Point defects in crystals that contain selenium: outward shift of the neighbours, gap between filled and empty levels and maximum shift of a host atom

For 8 point defects in crystals that contain selenium, the outward shift of the neighbours, gap between filled and empty levels and maximum shift of a host atom given here were calculated with PBE+D3(BJ), using SIESTA.

| crystal | crystal structure | defect | mean outward shift of neighbours (Å) | gap between filled and empty levels (eV) | max. shift of a host atom (Å) |
|---|---|---|---|---|---|
| GeAsSe | – | Ge vacancy (site 2 of 2), sheet, cell of 23 atoms | -0.572 | 0.752 | 2.17 |
| Mg3HgSeS3 | Pm | Hg vacancy, cell of 31 atoms | -0.445 | 1.134 | 0.83 |
| Se | P3_121 | Se vacancy, −1% biaxial strain in the (0001) plane, cell of 26 atoms | -0.278 | 0.000 | 0.30 |
| Sn2Se3S | P3m1 | S-on-Se antisite (site 1 of 3), cell of 24 atoms | -0.024 | 0.406 | 0.05 |
| Hg3Te2Se | P3m1 | Te vacancy (site 1 of 2), cell of 23 atoms | -0.495 | 0.089 | 1.14 |
| Zn3SeS2 | C222_1 | Se-on-S antisite (site 2 of 2), cell of 24 atoms | 0.087 | 1.944 | 0.09 |
| Cd5HgSeS5 | P3m1 | Cd vacancy (site 1 of 5), cell of 35 atoms | -0.214 | 0.000 | 0.33 |
| Bi3SbTe4Se2 | R3m | Se vacancy (site 2 of 2), cell of 29 atoms | -0.179 | 0.255 | 0.18 |

Crystals with a larger outward shift of the neighbours tend, on the whole, to have a smaller maximum shift of a host atom. An exception is the Se-on-S antisite in Zn3SeS2 compared with the S-on-Se antisite in Sn2Se3S: its outward shift of the neighbours is larger, 0.087 Å against -0.024 Å, yet its maximum shift of a host atom, 0.09 Å, is larger than the 0.05 Å of the S-on-Se antisite in Sn2Se3S. A mean maximum shift of a host atom of 0.33 Å is found for the 4 entries that contain sulfur, compared with 0.95 Å for the rest of the table. The maximum shift of a host atom ranges from 0.05 Å for the S-on-Se antisite in Sn2Se3S to 2.17 Å for the Ge vacancy in GeAsSe.